The table lists the density and lattice parameter a of 7 crystals with the bcc structure. All values were calculated with BLYP+D3(BJ) in VASP 6.6.1.

| crystal | density (g/cm³) | a (Å) |
|---|---|---|
| Pt | 20.7 | 3.15 |
| Au | 18.4 | 3.29 |
| Ta | 17.1 | 3.27 |
| Hf | 14.1 | 3.48 |
| Pd | 11.8 | 3.10 |
| Fe | 8.4 | 2.81 |
| Ca | 1.8 | 4.20 |

At 20.7 g/cm³, the density of Pt is the highest in the set. The density of Ca is the lowest, at 1.8 g/cm³. We find no clear link between the lattice parameter a and the density here. Pt and Pd have nearly the same lattice parameter a, 3.15 Å and 3.10 Å. Their densities differ clearly, 20.7 g/cm³ against 11.8 g/cm³.